Listed below are the change in volume per atom, distance to the site's neighbours and maximum gap near the Fermi level of 7 selenium-doped crystals that contain chlorine. All values were obtained from PBE calculations in the unnamed code.

```
crystal       crystal structure                                                                 defect  change in volume (%)  mean distance to neighbours (Å)  max. gap near the Fermi level (eV)
KCl                   rock salt                                             Se-doped, cell of 32 atoms                 1.480                           3.2995                                3.65
NaLiBrCl                    R3m   Se-doped, −1.5% biaxial strain in the (0001) plane, cell of 28 atoms                 0.878                           2.8408                                3.49
Hg3S2Cl2                  I2_13                                             Se-doped, cell of 28 atoms                 0.706                           2.5504                                1.92
BaSrCa2N2Cl2                R3m                                             Se-doped, cell of 32 atoms                 0.591                           3.0088                                1.87
Cs2PtCl6                  Fm-3m                                             Se-doped, cell of 36 atoms                 0.432                           2.4288                                0.82
Cu3TeS3Cl                    Cm  Se-doped, +0.5% biaxial strain in the (11-20) plane, cell of 32 atoms                 0.346                           2.3811                                0.58
Cs2BrCl                    R-3m                                             Se-doped, cell of 28 atoms                 0.317                           3.7006                                3.24
```

With some exceptions, the crystals with a larger distance to the site's neighbours are also those with a larger maximum gap near the Fermi level. One deviation concerns Se-doped BaSrCa2N2Cl2 and Se-doped NaLiBrCl: with 3.0088 Å against 2.8408 Å, Se-doped BaSrCa2N2Cl2 has the larger distance to the site's neighbours, yet its maximum gap near the Fermi level, 1.87 eV, is smaller than the 3.49 eV of Se-doped NaLiBrCl.